### Calculated mean nearest-neighbour distance and Young's modulus for crystals that contain bismuth

Here are 12 crystals that contain bismuth. The columns show mean nearest-neighbour distance and Young's modulus. These are calculated values. The method is PBE, and the program is VASP 6.6.1.

| crystal | mean nearest-neighbour distance (Å) | Young's modulus (GPa) |
|---|---|---|
| Na2BiSbO6 (R3) | 2.11 | 78 |
| RuBiO3 (R3c) | 2.13 | 141 |
| Na2BiSbO4 (C2) | 2.14 | 53 |
| K2TaBiO6 (Fm-3m) | 2.19 | 230 |
| Sr2MgBiO6 (Fm-3m) | 2.22 | 137 |
| AlGaBiP (Pmm2) | 2.52 | 74 |
| Zr4Co4Bi3Sb (P-43m) | 2.67 | 169 |
| BiSb (NiAs type) | 3.22 | 44 |
| Cs3KAg2Bi2 (Pm) | 3.36 | 13 |
| LaBi (NiAs type) | 3.37 | 59 |
| LaBi3 (Cu3Au type) | 3.55 | 29 |
| K3Bi (P6_3/mmc) | 3.63 | 14 |

A higher Young's modulus mostly goes with a smaller mean nearest-neighbour distance. The link is not strict. Zr4Co4Bi3Sb and Na2BiSbO4 break this trend. Zr4Co4Bi3Sb has the higher Young's modulus of the two, 169 GPa against 53 GPa. Yet its mean nearest-neighbour distance is larger: 2.67 Å against 2.14 Å. Averages help here. The 5 crystals that contain oxygen reach a mean Young's modulus of 128 GPa. The rest give a mean of 57 GPa.